Calculated effective electron mass and band gap of crystals that contain gallium

We report the effective electron mass and band gap of 9 crystals that contain gallium, calculated at the r2SCAN level with VASP. The calculations employ structures relaxed in advance with PBE. The mean atomic mass requires no calculation, as it is fixed by the chemical formula.

| crystal | structure | electron mass (mₑ) | mean atomic mass (u) | band gap (eV) |
|---|---|---|---|---|
| Al2GaInCu4O8 | P2/m | 0.54 | 39 | 1.4 |
| ScAlGa4N6 | P3m1 | 0.22 | 36 | 2.6 |
| Al3Ga3AsP5 | Pmm2 | 0.49 | 43 | 1.7 |
| YGa2BiO6 | R3 | 0.64 | 53 | 3.4 |
| AlGaCu2O4 | Pnnm | 0.55 | 36 | 1.6 |
| La2AlGaO6 | R-3 | 1.67 | 47 | 4.9 |
| AlGa2BP4 | Pm | 0.33 | 38 | 1.0 |
| Al3GaO6 | R3 | 0.39 | 25 | 5.3 |
| GaBi3O6 | R3 | 1.28 | 79 | 2.5 |

On the whole, the data show a positive tendency, with a higher mean atomic mass mostly found alongside a larger effective electron mass. AlGaCu2O4 and Al3Ga3AsP5 run counter to this tendency. The effective electron mass of AlGaCu2O4 (0.55 mₑ) exceeds that of Al3Ga3AsP5 (0.49 mₑ), whereas the mean atomic mass of AlGaCu2O4 (36 u) is lower than that of Al3Ga3AsP5 (43 u).

Averaged over the 6 crystals that contain oxygen, the effective electron mass is 0.84 mₑ. For the other crystals the mean is 0.35 mₑ. Across the table, the effective electron mass spans from 0.22 mₑ in ScAlGa4N6 up to 1.67 mₑ in La2AlGaO6.